# Crystals of space group C2: minimum direct gap, effective hole mass and effective electron mass

Below are the minimum direct gap, effective hole mass and effective electron mass of 6 crystals of space group C2. None of these numbers are measured. They come from AM05 calculations done in VASP 6.6.1. Before these calculations, the structures had been relaxed with a different method, r2SCAN. Keep in mind that the average atomic mass is simply worked out from the formula and involves no calculation of the crystal.

| crystal | mean atomic mass (u) | minimum direct gap (eV) | hole mass (mₑ) | electron mass (mₑ) |
|---|---|---|---|---|
| WSnO5 | 54.6 | 2.364 | 3.0 | 1.2 |
| Hf3Ge3N8 | 61.8 | 1.785 | 0.9 | 0.7 |
| ScAlCdTe2S2 | 72.0 | 1.775 | 0.8 | 0.9 |
| Zr3Ge3N8 | 43.1 | 1.591 | 1.0 | 0.7 |
| AlInCdTe2S2 | 81.9 | 1.147 | 0.4 | 0.2 |
| Si8Ge7C | 46.6 | 0.369 | 0.2 | 0.3 |

On the whole, the effective electron mass rises along with the minimum direct gap: where the minimum direct gap is larger, the effective electron mass is usually larger too. Hf3Ge3N8 goes against this. Its minimum direct gap is larger than that of ScAlCdTe2S2 (1.785 eV against 1.775 eV), yet its effective electron mass is smaller (0.7 mₑ against 0.9 mₑ). Looking at the minimum direct gap, the range runs from 0.369 eV for Si8Ge7C up to 2.364 eV for WSnO5.